A computational survey of electron affinity and ionisation energy in films that contain titanium

The table gives the electron affinity and ionisation energy of 12 films that contain titanium, all of which I computed at the PBEsol level using GPAW 26.7.0. The geometries come from an earlier relaxation with PBE, not from the method used for the properties.

```
crystal         crystal structure                    film  electron affinity (eV)  ionisation energy (eV)
HfTiC2(10-10)                R-3m                   3.7 Å                     3.6                     4.0
TiSiC2(11-20)              P6_3mc                   8.1 Å                     3.7                     4.3
HfTiO4(001)                  P2/c                   7.7 Å                     4.0                     6.1
Ti2Ge3O10(001)                  –  7 Å, Ti at the surface                     4.0                     5.4
TiSnPb2O6(100)               I4/m                   8.5 Å                     4.2                     5.8
ZrHfTi2O8(100)              I-4m2                   6.8 Å                     4.2                     7.3
TiGe2O6(001)                   C2                  17.6 Å                     4.3                     8.2
MgTi2O5(010)                 Cmcm                   9.8 Å                     5.2                     7.6
TiO2(100)                P4_2/mnm                  13.9 Å                     5.4                     7.6
TiGeO4(010)                  Cmmm                   6.5 Å                     6.2                     7.9
TiSiO4(100)                  Cmmm                  12.6 Å                     6.4                     7.6
TiNiO3(0001)                  R-3                  18.4 Å                     6.8                     6.8
```

A higher ionisation energy mostly goes along with a larger electron affinity in this set. Compare TiGe2O6(001) and TiNiO3(0001). The ionisation energy of TiGe2O6(001) is higher (8.2 eV against 6.8 eV), but its electron affinity is smaller (4.3 eV against 6.8 eV), contrary to the tendency. I find the largest electron affinity for TiNiO3(0001) and the smallest for HfTiC2(10-10), at 6.8 eV and 3.6 eV respectively.